Computed values for crystals that contain titanium: band gap and effective electron mass

This table gives 6 crystals that contain titanium and their band gap and effective electron mass. All values come from mBEEF calculations run in VASP.

```
crystal       structure  band gap (eV)  electron mass (mₑ)
TiSiO4            F-43m           4.64               3.479
MgZrTiO5         Cmc2_1           3.82               2.531
TiO2           I4_1/amd           2.62               0.655
SrCaTi2O6         I-42m           2.59               0.813
SrTiO3           I4/mcm           2.35               0.640
TiRhAs     half-Heusler           1.07               0.605
```

The band gap ranges from 1.07 eV for TiRhAs to 4.64 eV for TiSiO4. The table shows a tendency. The larger the band gap, the larger the effective electron mass, in most cases. The tendency does not hold for TiO2 and SrCaTi2O6. The band gap of TiO2 is larger: 2.62 eV against 2.59 eV. But its effective electron mass is smaller: 0.655 mₑ against 0.813 mₑ.